The following table holds volume per atom, band gap and formation energy of 10 crystals of space group Cm, as computed with r2SCAN+D3(BJ) in the unnamed plane-wave code. The column of mean atomic mass comes from the chemical formula alone.

```
crystal       mean atomic mass (u)  volume per atom (Å³)  band gap (eV)  formation energy (eV/atom)
Hf2Te3Se                       136                 29.62          0.000                     -1.1203
ZrHf3TeSe3S4                    93                 24.81          0.000                     -1.6455
Ga2AsI                          85                 28.65          0.000                     -0.2609
Nb2W2MoS10                      65                 18.35          0.000                     -1.1239
Ti3TeS5                         48                 20.67          0.194                     -1.3118
NaTi2HO5                        22                 11.14          0.541                     -2.6422
Hf2SeS3                         89                 23.14          1.169                     -1.8055
NaZr2HO5                        32                 12.73          3.271                     -2.8680
NaHf2HO5                        51                 12.52          3.495                     -2.8928
AlGaO3                          29                  9.85          4.042                     -2.7127
```

Hf2Te3Se has the largest volume per atom in the table, at 29.62 Å³, and AlGaO3 the smallest, at 9.85 Å³. We see a general tendency for a higher mean atomic mass to go with a larger volume per atom. ZrHf3TeSe3S4 and Ga2AsI do not fit the tendency. With the higher mean atomic mass (93 u against 85 u), ZrHf3TeSe3S4 still has the smaller volume per atom (24.81 Å³ against 28.65 Å³).